**Data for crystals that contain aluminium: longitudinal speed of sound, volume per atom and shear modulus**

Listed here are the longitudinal speed of sound, volume per atom and shear modulus of 7 crystals that contain aluminium, each value calculated with PET-OMat-S+D3(BJ) in UPET.

| crystal | longitudinal speed of sound (km/s) | volume per atom (Å³) | shear modulus (GPa) |
|---|---|---|---|
| Al2PBrCl2 (P2/m) | 3.211 | 26.18 | 8 |
| Al2GaInSbAsP2 (Cm) | 4.840 | 24.07 | 28 |
| Al12BiSb2As3P6 (P1) | 5.772 | 23.04 | 36 |
| YAlInN3 (C2/m) | 7.129 | 11.72 | 108 |
| ScAl2GaIn2N6 (Cm) | 6.949 | 12.86 | 71 |
| ZnAlSbTe (R3m) | 4.132 | 28.66 | 26 |
| GaAlSb2 (R3m) | 4.282 | 28.99 | 29 |

In most pairs of crystals, the one with the higher longitudinal speed of sound also has the higher shear modulus. The tendency does not hold for Al2GaInSbAsP2 and GaAlSb2. The longitudinal speed of sound of Al2GaInSbAsP2 is higher (4.840 km/s against 4.282 km/s), but its shear modulus (28 GPa) is lower than that of GaAlSb2 (29 GPa). A mean shear modulus of 69 GPa is found for the 3 crystals that contain indium, against 25 GPa for the remaining ones.